### Crystals of three elements and their Young's modulus and density

In this section I turn to 12 crystals of three elements. Their Young's modulus and density, as listed below, come from calculations with SevenNet-0 that I carried out in SevenNet.

```
crystal       structure  Young's modulus (GPa)  density (g/cm³)
CuAg2Sn          P2_1/m                     31             9.26
La3LuO6             R-3                    111             6.61
NbAlO4           P2_1/c                    262             5.31
PbSb2O6           P-31m                    105             6.60
ZrTaC2           P4/mmm                    381            10.19
Si7GeC8            P3m1                    300             3.54
Mn3Al3Ir2         P-6m2                    115             8.43
Ni2PdPt            Pmmm                    173            13.04
TiNbN2            P-6m2                    370             6.68
Ta2CrC3            Immm                    311            11.76
TiNiSb     half-Heusler                    119             7.19
Si3Ge8Sn3            Cm                     40             4.79
```

The density ranges from 3.54 g/cm³ for Si7GeC8 to 13.04 g/cm³ for Ni2PdPt. I can see no clear relation between Young's modulus and density in this table.